For each of 21 films with (110) faces, the following table gives the work function and density of states near the Fermi level as calculated with PBEsol in Quantum ESPRESSO.

| crystal | crystal structure | film | work function (eV) | DOS within 0.2 eV of the Fermi level (states/eV per atom) |
|---|---|---|---|---|
| ZrHfCN(110) | P4/mmm | 9.2 Å | 3.126 | 0.19 |
| MoB4(110) | Immm | 7.6 Å | 5.099 | 0.26 |
| Mg2CdAu(110) | Heusler | 9.4 Å | 4.115 | 0.33 |
| TaC(110) | – | 9 Å, Ta at the surface | 4.090 | 0.37 |
| ZnNi(110) | P4/mmm | 11.3 Å | 4.642 | 0.40 |
| NiSiGe(110) | half-Heusler | 3.9 Å | 4.564 | 0.40 |
| AlGa2Cu2Si(110) | – | 8 Å, Si at the surface | 4.744 | 0.41 |
| Al2CuIr(110) | – | 8 Å, Al at the surface | 4.852 | 0.43 |
| Ti3Nb2N5(110) | I4/mmm | 6.4 Å | 3.102 | 0.46 |
| ZrTaSi4(110) | F222 | 8.5 Å | 4.241 | 0.50 |
| TiN(110) | rock salt | 6.0 Å | 3.335 | 0.52 |
| TiMoSi4(110) | F222 | 4.0 Å | 4.350 | 0.61 |
| ScNbGa2(110) | P4/mmm | 4.1 Å | 3.698 | 0.84 |
| TaNbMo2(110) | Heusler | 9.0 Å | 4.591 | 0.92 |
| NaLiO4(110) | P2/m | 5.1 Å | 4.787 | 1.00 |
| Zr2Hf2ZnAg(110) | – | 9 Å, Ag at the surface | 4.135 | 1.07 |
| InCo(110) | CsCl type | 8.7 Å | 4.647 | 1.10 |
| Zr2Cu(110) | I4/mmm | 9.0 Å | 3.903 | 1.29 |
| Ca(110) | fcc | 13.5 Å | 2.821 | 1.39 |
| NiPt(110) | P4/mmm | 13.3 Å | 5.431 | 1.54 |
| NiCu(110) | P4/mmm | 14.0 Å | 5.000 | 1.55 |

Within this set, the work function does not follow the density of states near the Fermi level in any obvious way.